# Maximum zone-centre phonon frequency without LO shift and density for a set of crystals of space group C2/m that contain nitrogen

Listed here are 11 crystals of space group C2/m that contain nitrogen together with their maximum zone-centre phonon frequency without LO shift and density, each obtained from a PET-MAD-S 1.6 calculation in UPET.

```
crystal	max. phonon at Γ, no LO shift (cm⁻¹)	density (g/cm³)
ZnH8Br2N4	3377	3.06
Sc5AlN6	687	4.30
Sc5GaN6	663	4.76
Sc5InN6	628	5.10
YScN2	614	5.14
Zr2Ti2NbN5	550	6.74
La5AsN4	403	6.81
ZrMoN2	606	7.87
HfNb3N4	531	9.53
Zr2Hf3N5	507	11.04
WMo2N3	599	11.58
```

Where the density is higher, the maximum zone-centre phonon frequency without LO shift is mostly lower. For WMo2N3 (density 11.58 g/cm³, maximum zone-centre phonon frequency without LO shift 599 cm⁻¹) and La5AsN4 (density 6.81 g/cm³, maximum zone-centre phonon frequency without LO shift 403 cm⁻¹), the tendency fails: the higher density belongs to WMo2N3, yet its maximum zone-centre phonon frequency without LO shift is higher. The series Sc5AlN6 687 cm⁻¹, Sc5GaN6 663 cm⁻¹, Sc5InN6 628 cm⁻¹ replaces one element by the next heavier one in its group, and the maximum zone-centre phonon frequency without LO shift decreases each time. The maximum zone-centre phonon frequency without LO shift ranges from 403 cm⁻¹ for La5AsN4 to 3377 cm⁻¹ for ZnH8Br2N4.